Computed mean nearest-neighbour distance and density of states near the Fermi level for a set of crystals of space group P3m1

This memo collects calculated mean nearest-neighbour distance and density of states near the Fermi level for 13 crystals of space group P3m1. The calculations were run with PBE in VASP. Unlike the other columns, the mean atomic mass comes from the formula alone, not from the calculations.

```
crystal     mean atomic mass (u)  mean nearest-neighbour distance (Å)  DOS within 0.2 eV of the Fermi level (states/eV per atom)
La2MgAu2Sn                   136                                 2.95                                                      0.761
InAgSn                       114                                 3.00                                                      0.441
SnPbBi2                      186                                 3.16                                                      0.291
InAgAu3                      163                                 2.78                                                      0.331
MoGeSnC                       75                                 2.18                                                      0.361
Fe2Co7Pt                      72                                 2.48                                                      1.067
Al3CoNiAg                     51                                 2.49                                                      0.453
CoNiCu                        60                                 2.47                                                      1.121
ZrHfAlN3                      56                                 2.16                                                      0.159
Na4PI2N                       49                                 2.68                                                      0.222
Ta2NbCrN4                     70                                 1.95                                                      0.330
Sn5C                         101                                 2.56                                                      0.308
TiAlIr                        89                                 2.67                                                      1.047
```

In most cases, a higher mean atomic mass goes together with a larger mean nearest-neighbour distance. Compare MoGeSnC and Na4PI2N: the mean atomic mass is higher for MoGeSnC (75 u as opposed to 49 u), yet the mean nearest-neighbour distance of MoGeSnC is smaller, at 2.18 Å against 2.68 Å. The largest mean nearest-neighbour distance in the table belongs to SnPbBi2 (3.16 Å), and the smallest belongs to Ta2NbCrN4 (1.95 Å).

Calculations of this kind do not show whether all of these crystals can be made, and some of them exist only on paper.